Table of density and volume per atom: crystals of space group P3m1

Calculated values of density and volume per atom follow for 12 crystals of space group P3m1. Method: PBE. Program: the unnamed code. The column of mean atomic mass needs no calculation, only the formula.

| crystal | density (g/cm³) | mean atomic mass (u) | volume per atom (Å³) |
|---|---|---|---|
| In3Sb2As | 5.36 | 110 | 34.21 |
| Nb2PtSe5 | 7.04 | 97 | 22.88 |
| ZnCd2Se3 | 5.28 | 88 | 27.62 |
| Be2CdTe3 | 5.29 | 86 | 26.85 |
| Mg3BiSb | 4.86 | 81 | 27.57 |
| Cd4SeS3 | 4.82 | 78 | 26.93 |
| Hf3SnS8 | 4.69 | 76 | 26.89 |
| ZnCdTeS4 | 4.50 | 62 | 22.83 |
| La3YO6 | 6.27 | 60 | 15.94 |
| LuAl3N4 | 5.55 | 39 | 11.67 |
| Al8H | 2.62 | 24 | 15.30 |
| SiC | 3.17 | 20 | 10.50 |

The volume per atom and the mean atomic mass broadly rise together in this table. Not every pair follows the tendency. Mg3BiSb has a larger volume per atom than Nb2PtSe5 (27.57 Å³ and 22.88 Å³), but its mean atomic mass is lower (81 u and 97 u). Of the crystals listed, In3Sb2As has the largest volume per atom (34.21 Å³). The smallest belongs to SiC (10.50 Å³).